Computed values for tantalum-doped crystals: distance to the site's neighbours, change in volume per atom and maximum gap near the Fermi level

The table below lists the calculated distance to the site's neighbours, change in volume per atom and maximum gap near the Fermi level of 6 tantalum-doped crystals, obtained with PBEsol in the unnamed plane-wave code.

```
crystal   crystal structure                      defect  mean distance to neighbours (Å)  change in volume (%)  max. gap near the Fermi level (eV)
GeO2               P4_2/mnm  Ta-doped, cell of 48 atoms                             1.98                 2.702                                 1.5
LuVO4                I4_1/a  Ta-doped, cell of 24 atoms                             1.87                 1.637                                 2.6
InGaZnO4                R3m  Ta-doped, cell of 28 atoms                             2.03                 1.557                                 1.1
TiSi2O6                C222  Ta-doped, cell of 36 atoms                             1.90                 0.800                                 3.4
LaYNb2O8                 C2  Ta-doped, cell of 24 atoms                             1.90                -0.055                                 3.6
ZrSiO4             I4_1/amd  Ta-doped, cell of 48 atoms                             2.16                -0.395                                 4.2
```

Of all entries, Ta-doped ZrSiO4 shows the largest maximum gap near the Fermi level, 4.2 eV, and Ta-doped InGaZnO4 the smallest, 1.1 eV. The change in volume per atom and the maximum gap near the Fermi level tend to run counter to each other, with a larger change in volume per atom generally accompanied by a smaller maximum gap near the Fermi level. Ta-doped GeO2 does not fit this tendency: its change in volume per atom is larger than that of Ta-doped InGaZnO4 (2.702 % against 1.557 %), yet its maximum gap near the Fermi level is larger (1.5 eV against 1.1 eV).